## Surface energy and work function in films with (111) faces that contain platinum

The table below lists the surface energy and work function of 6 films with (111) faces that contain platinum, all of which I calculated with PBEsol in SIESTA 5.4.2.

```
crystal     crystal structure    film  surface energy (J/m²)  work function (eV)
In2Pt(111)       antifluorite  14.9 Å                   0.95                 4.0
CdPt3(111)         Cu3Au type   9.2 Å                   1.70                 5.0
Ag3Pt(111)         Cu3Au type   6.9 Å                   1.32                 5.0
TiPt3(111)         Cu3Au type   6.8 Å                   2.34                 5.1
MnPt3(111)         Cu3Au type  20.1 Å                   2.23                 5.2
ZnPt3(111)         Cu3Au type   4.5 Å                   2.07                 5.5
```

The work function ranges from 4.0 eV for In2Pt(111) to 5.5 eV for ZnPt3(111). A higher surface energy mostly goes with a larger work function in this table. TiPt3(111) has a higher surface energy than ZnPt3(111) (2.34 J/m² against 2.07 J/m²), yet its work function is smaller: 5.1 eV against 5.5 eV.